# Table of mean nearest-neighbour distance and formation energy for crystals of space group Imma that contain selenium

The table lists the mean nearest-neighbour distance and formation energy of 9 crystals of space group Imma that contain selenium, calculated with PBE in VASP 6.6.1.

| crystal | mean nearest-neighbour distance (Å) | formation energy (eV/atom) |
|---|---|---|
| GeSeS | 2.4970 | -0.128 |
| MoSnSe4 | 2.5829 | -0.345 |
| PtSnSe4 | 2.5714 | -0.379 |
| Sn2SeS | 2.9558 | -0.412 |
| TiSnSe4 | 2.6148 | -0.674 |
| ZrSnSe4 | 2.7201 | -0.784 |
| HfSnSe4 | 2.7063 | -0.786 |
| SrSnSe2 | 3.0898 | -1.227 |
| ZrSeS | 2.6191 | -1.444 |

Of these crystals, SrSnSe2 has the largest mean nearest-neighbour distance, at 3.0898 Å, and GeSeS the smallest mean nearest-neighbour distance, at 2.4970 Å. Where the formation energy is higher, the mean nearest-neighbour distance is mostly smaller. Sn2SeS and ZrSeS run against the tendency. Sn2SeS has the higher formation energy, -0.412 eV/atom against -1.444 eV/atom, yet the larger mean nearest-neighbour distance, 2.9558 Å against 2.6191 Å. The mean nearest-neighbour distance shows no steady trend down the group: TiSnSe4 2.6148 Å, ZrSnSe4 2.7201 Å, HfSnSe4 2.7063 Å.